Here we compare 10 crystals of space group Pmm2 that contain nickel. We calculate their Fermi velocity and formation energy with PBE, using VASP.

| crystal | mean Fermi velocity (×10⁵ m/s) | formation energy (eV/atom) |
|---|---|---|
| CoNiCuIr | 2.51 | 0.0675 |
| ZnCdFeNi | 3.48 | 0.1645 |
| Co2NiRu | 2.29 | 0.1069 |
| ZnFeNiAg | 2.98 | 0.1533 |
| NbCo2Ni | 2.79 | -0.0632 |
| MnNi2Au | 2.44 | -0.0033 |
| Mn2CoNi | 2.17 | 0.0465 |
| NiCu2Ru | 2.26 | 0.1634 |
| NiIrW2 | 4.21 | -0.1308 |
| Al2CoNi | 3.13 | -0.3617 |

In this table, the formation energy and the Fermi velocity show no clear relation. The formation energy ranges from -0.3617 eV/atom for Al2CoNi to 0.1645 eV/atom for ZnCdFeNi. ZnCdFeNi and NiCu2Ru have nearly the same formation energy, 0.1645 eV/atom and 0.1634 eV/atom, yet their Fermi velocity differs clearly: 3.48 ×10⁵ m/s against 2.26 ×10⁵ m/s.